### Computed volume per atom and density of crystals of two elements

We compute the volume per atom and density of 16 crystals of two elements with SevenNet-l3i5+D3(BJ), using SevenNet 0.13.0, and collect the results in the table. The formula alone fixes the mean atomic mass, so the calculations do not affect it.

| crystal | mean atomic mass (u) | volume per atom (Å³) | density (g/cm³) |
|---|---|---|---|
| Gd2O3 (P-3m1) | 72.5 | 14.145 | 8.5 |
| MoSe2 (P6_3/mmc) | 84.6 | 20.069 | 7.0 |
| CdI2 (P-3m1) | 122.1 | 35.644 | 5.7 |
| ZnO (P6_3mc) | 40.7 | 12.143 | 5.6 |
| SnSe2 (I-42d) | 92.2 | 30.759 | 5.0 |
| CdS (zinc blende) | 72.2 | 25.244 | 4.8 |
| BaH2 (P6_3/mmc) | 46.4 | 16.730 | 4.6 |
| CsF (rock salt) | 76.0 | 27.745 | 4.5 |
| CrBr2 (P-1) | 70.6 | 26.001 | 4.5 |
| CdBr2 (P-4m2) | 90.7 | 33.517 | 4.5 |
| GeO2 (P3_221) | 34.9 | 13.765 | 4.2 |
| TiO2 (I4_1/amd) | 26.6 | 11.509 | 3.8 |
| P2O5 (Fdd2) | 20.3 | 12.579 | 2.7 |
| S3Cl2 (P2_1/c) | 33.4 | 22.873 | 2.4 |
| TiO2 (R32) | 26.6 | 23.131 | 1.9 |
| H2O (C222_1) | 6.0 | 8.449 | 1.2 |

The volume per atom ranges from 8.449 Å³ for H2O to 35.644 Å³ for CdI2. Crystals with a higher mean atomic mass mostly have a larger volume per atom as well. Gd2O3 and TiO2 (R32) run against this tendency: Gd2O3 has the higher mean atomic mass of the two (72.5 u against 26.6 u), yet its volume per atom, 14.145 Å³, is smaller than that of TiO2 (R32), 23.131 Å³.